## Computed values of maximum zone-centre phonon frequency without LO shift and effective hole mass for crystals that contain arsenic

For 15 crystals that contain arsenic, the maximum zone-centre phonon frequency without LO shift and effective hole mass were computed at the r2SCAN level with the unnamed plane-wave code. The results are collected in the table.

| crystal | max. phonon at Γ, no LO shift (cm⁻¹) | hole mass (mₑ) |
|---|---|---|
| In4AsP3 (Amm2) | 322.07 | 0.13 |
| Cs4CdAsP (R3m) | 328.98 | 1.35 |
| MgBeSi2As4 (I-4) | 476.04 | 0.27 |
| Al6SbAs3P2 (P3m1) | 449.08 | 0.30 |
| CaSiAs2 (I-42d) | 413.50 | 0.32 |
| Al5Sb4As (R3m) | 358.78 | 0.22 |
| AlTlAsP (Pmm2) | 400.32 | 0.10 |
| AlGa2In3As6 (P3m1) | 359.99 | 0.11 |
| CaInAsO (P6_3mc) | 563.61 | 0.25 |
| Al3B2AsP4 (R3m) | 713.46 | 0.36 |
| Be2GeSnAs4 (I-4) | 540.18 | 0.18 |
| Al2CuAsS2 (I-4m2) | 457.38 | 0.59 |
| Al3AuAs2Se2 (P-4m2) | 395.97 | 0.36 |
| AlGa2AsP2 (Imm2) | 432.06 | 0.28 |
| ZnBiAsSe (R3m) | 230.23 | 0.31 |

The values in the table give no indication of a clear link between the maximum zone-centre phonon frequency without LO shift and the effective hole mass. The highest maximum zone-centre phonon frequency without LO shift in the table is found for Al3B2AsP4 (713.46 cm⁻¹), the lowest for ZnBiAsSe (230.23 cm⁻¹).

Whether each of these crystals can actually be made is not shown by such calculations, and some are known only on paper.